### Calculated mean nearest-neighbour distance and surface energy for films that contain ruthenium

Below you'll find mean nearest-neighbour distance and surface energy for 7 films that contain ruthenium. These are calculated values (PET-OMat-S, run in UPET).

| crystal | crystal structure | film | mean nearest-neighbour distance (Å) | surface energy (J/m²) |
|---|---|---|---|---|
| BaRu2As2(101) | I4/mmm | 11.9 Å | 2.622 | 1.123 |
| RuO2(001) | Pa-3 | 4.8 Å | 1.899 | 1.376 |
| Al6CoNiRu(11-20) | P3m1 | 8.1 Å | 2.419 | 1.404 |
| AlGaNiRu(110) | P4mm | 4.2 Å | 2.507 | 1.692 |
| AlRu(110) | CsCl type | 8.5 Å | 2.582 | 2.105 |
| RuMoSi(110) | half-Heusler | 4.1 Å | 2.378 | 2.195 |
| TiNbAl2Ru4(10-10) | R-3m | 6.3 Å | 2.533 | 2.671 |

I don't see any clear relation between the surface energy and the mean nearest-neighbour distance in this table. Of all the crystals listed, TiNbAl2Ru4(10-10) has the highest surface energy and BaRu2As2(101) the lowest surface energy: 2.671 J/m² and 1.123 J/m², respectively.